# Computed shear modulus and transverse speed of sound for crystals that contain arsenic

For 7 crystals that contain arsenic, we calculated the shear modulus and transverse speed of sound with SevenNet-l3i5, using SevenNet 0.13.0. The results are collected in the table below.

```
crystal             shear modulus (GPa)  transverse speed of sound (km/s)
In4SbAsP2 (Pmm2)                     24                             2.157
Al3GaIn2As3N3 (Cm)                   25                             2.294
Zn4SiGe3As8 (C2)                     20                             1.999
Al2AsP (R-3m)                        38                             3.158
Rb2Cd8AsP5 (P2/m)                    16                             1.758
Ga2InSbAs2 (P3m1)                    21                             2.015
BaFe2AsP (I4mm)                      37                             2.433
```

The shear modulus and the transverse speed of sound put the crystals in identical order, with no exceptions. The highest transverse speed of sound in the table belongs to Al2AsP (3.158 km/s), and the lowest to Rb2Cd8AsP5 (1.758 km/s).